Calculated maximum zone-centre phonon frequency without LO shift and mean nearest-neighbour distance of crystals that contain strontium

The following table gives calculated values of the maximum zone-centre phonon frequency without LO shift and mean nearest-neighbour distance for 14 crystals that contain strontium. All calculations were carried out with PET-MAD-S 1.6 in UPET.

| crystal | max. phonon at Γ, no LO shift (cm⁻¹) | mean nearest-neighbour distance (Å) |
|---|---|---|
| SrAlGeH (P3m1) | 1276.7 | 2.1212 |
| SrSiN2 (P4/nmm) | 947.2 | 1.9770 |
| SrSi2 (Pnma) | 513.4 | 2.6821 |
| Sr6CSN2 (P4/mmm) | 482.0 | 2.6865 |
| SrAl4 (I4/mmm) | 355.9 | 2.7970 |
| SrCdSi3 (I4mm) | 337.9 | 2.7034 |
| SrCa3Zn2As4 (Amm2) | 335.1 | 2.5524 |
| SrFe2As2 (I4/mmm) | 319.3 | 2.4859 |
| BaSrMg4Sb4 (P-3m1) | 259.6 | 3.0016 |
| CsSrBrCl2 (P4/mmm) | 242.8 | 3.0981 |
| SrHgCl3 (R3c) | 223.3 | 2.9037 |
| SrSn2PbSe6 (Imm2) | 199.2 | 2.7744 |
| Sr3GeSe4 (Pm-3m) | 168.2 | 3.0759 |
| K2SrCdSb2 (Pmc2_1) | 158.1 | 3.1975 |

The mean nearest-neighbour distance and the maximum zone-centre phonon frequency without LO shift largely ran against each other: a larger mean nearest-neighbour distance usually came with a lower maximum zone-centre phonon frequency without LO shift. One exception was Sr6CSN2: its mean nearest-neighbour distance was larger than that of SrFe2As2 (2.6865 Å against 2.4859 Å), yet its maximum zone-centre phonon frequency without LO shift, 482.0 cm⁻¹, was higher than the 319.3 cm⁻¹ of SrFe2As2. Of all the crystals listed, SrAlGeH had the highest maximum zone-centre phonon frequency without LO shift and K2SrCdSb2 the lowest.